The following table presents calculated values of the basal-plane product of resistivity and mean free path, mean nearest-neighbour distance and Debye temperature for 13 crystals that contain copper. The calculations were performed in VASP with PBEsol.

```
crystal           basal-plane product of resistivity and mean free path (×10⁻¹⁶ Ω m²)  mean nearest-neighbour distance (Å)  elastic Debye temperature (K)
Al3CoCu (P3m1)                                                                  12.96                               2.4101                          587.3
Al3Cu2 (P-3m1)                                                                  12.53                               2.4578                          441.8
Zn2Cu3Pd (P-3m1)                                                                 7.19                               2.4713                          270.5
TaAlCoCu (P4mm)                                                                  9.02                               2.5048                          402.0
NiCuRu (I4mm)                                                                    5.24                               2.5107                          438.0
Al2Cu (P-3m1)                                                                    8.96                               2.5450                          483.8
SrCu5 (P6/mmm)                                                                  12.50                               2.5704                          299.8
GaCuAg (P3m1)                                                                    7.36                               2.6016                          240.6
NbCu2Ir (P4/mmm)                                                                 5.67                               2.6172                          285.7
CuPt (WC type)                                                                   6.80                               2.6474                          319.6
NbCu2Pt (P4/mmm)                                                                 5.69                               2.6508                          198.7
Nb2CuRu (P4/mmm)                                                                 7.98                               2.7064                          321.5
InCuAu2 (P4/mmm)                                                                 8.92                               2.8352                          179.2
```

As a general tendency, rather than a rule, the crystals with a larger mean nearest-neighbour distance are those with a lower Debye temperature. Nb2CuRu departs from this tendency: its mean nearest-neighbour distance is larger than that of Zn2Cu3Pd (2.7064 Å against 2.4713 Å), yet its Debye temperature is higher (321.5 K against 270.5 K). The 4 crystals that contain aluminium have a mean Debye temperature of 478.7 K, against 283.7 K for the remaining crystals.